## Table of density of states near the Fermi level, change in volume per atom and distance to the site's neighbours: point defects in crystals that contain ruthenium

We calculated the density of states near the Fermi level, change in volume per atom and distance to the site's neighbours of 10 point defects in crystals that contain ruthenium with PBEsol in Quantum ESPRESSO 7.5 and give the results in the table.

```
crystal,crystal structure,defect,DOS within 0.4 eV of the Fermi level (states/eV per atom),change in volume (%),mean distance to neighbours (Å)
Sr2TiRuO6,P4/mmm,8.33% N,0.150,0.26,1.7666
BaRuO3,P6_3/mmc,"Sb-doped, cell of 40 atoms",0.545,2.04,2.0077
YRu3B2,P6/mmm,25% C,0.597,-1.24,2.1327
RuWO5,Amm2,10% F,0.227,1.50,2.1334
RuMo7N8,P-3m1,14.3% Nb,0.467,0.96,2.2370
BaRu2As2,I4/mmm,10% Si,0.396,-0.75,2.3333
Hf3Ru3As2P,P-6,"Si-doped, cell of 27 atoms",0.491,-0.54,2.5448
Ru6WMo,P-6m2,5.56% Ag,0.884,0.76,2.7380
Pt3Ru5,C2,16.7% Au,1.040,0.84,2.7484
ScRu2,P6_3/mmc,25% Hf,1.020,-0.04,3.0331
```

The density of states near the Fermi level is highest for Pt3Ru5 with 16.7% Au (1.040 states/eV per atom) and lowest for Sr2TiRuO6 with 8.33% N (0.150 states/eV per atom). The density of states near the Fermi level and the distance to the site's neighbours tend to go together. A higher density of states near the Fermi level usually comes with a larger distance to the site's neighbours. Compare Sb-doped BaRuO3 and BaRu2As2 with 10% Si: the density of states near the Fermi level is 0.545 states/eV per atom for Sb-doped BaRuO3 and 0.396 states/eV per atom for BaRu2As2 with 10% Si, while the distance to the site's neighbours is 2.0077 Å and 2.3333 Å. So here the higher density of states near the Fermi level goes with the smaller distance to the site's neighbours. The 3 crystals that contain oxygen have a mean density of states near the Fermi level of 0.307 states/eV per atom, the others one of 0.699 states/eV per atom.